### Table of formation energy and lattice parameter a for crystals of space group Pm-3m

The formation energy and lattice parameter a of 7 crystals of space group Pm-3m were calculated with HSE06 in the unnamed plane-wave code and are tabulated below.

```
crystal   formation energy (eV/atom)  a (Å)
Hf3InN4                       -1.134  4.569
HfTa3CN3                      -1.083  4.431
AlIn3Se4                      -0.425  5.763
Ni3PdSi8                      -0.303  5.484
TiPd3Si8                      -0.145  5.809
Ga3InP4                        0.037  5.225
Ga4PN3                         0.373  4.494
```

The formation energy ranges from -1.134 eV/atom for Hf3InN4 to 0.373 eV/atom for Ga4PN3. Across the table, formation energy does not follow lattice parameter a in any evident way.